The following table gathers 15 crystals of space group P31m, together with their volume per atom and Debye temperature as calculated at the PBEsol level in the unnamed plane-wave code.

| crystal | volume per atom (Å³) | elastic Debye temperature (K) |
|---|---|---|
| Mg3ZnCd2Te6 | 32.65 | 175 |
| Zn5CdTe6 | 28.86 | 209 |
| ZnCd5SeS5 | 24.24 | 226 |
| AlGa2In3As6 | 25.40 | 276 |
| MgZn3Cd2O6 | 13.11 | 330 |
| In6AsN5 | 17.10 | 335 |
| ScIn5N6 | 15.25 | 379 |
| AlIn5N6 | 14.50 | 421 |
| Ta5NbC3 | 13.64 | 445 |
| Ga6AsN5 | 12.84 | 534 |
| AlGa3In2N6 | 12.47 | 535 |
| AlGa5N6 | 11.22 | 648 |
| Si3Ge2PbC6 | 11.95 | 706 |
| Al6AsN5 | 11.94 | 741 |
| B6AsN5 | 7.00 | 1410 |

If you plot the Debye temperature against the volume per atom, most points follow a falling trend, so a larger volume per atom usually means a lower Debye temperature. You can see an exception in ScIn5N6 and MgZn3Cd2O6: ScIn5N6 has the larger volume per atom of the two, 15.25 Å³ compared with 13.11 Å³, and still its Debye temperature (379 K) is higher than that of MgZn3Cd2O6 (330 K).

If we split the table into the 4 crystals that contain cadmium and the remaining ones, the mean volume per atom is 24.71 Å³ for the first group and 13.94 Å³ for the second. As for the volume per atom, the two ends of the range are marked by Mg3ZnCd2Te6 with 32.65 Å³ and by B6AsN5 with 7.00 Å³.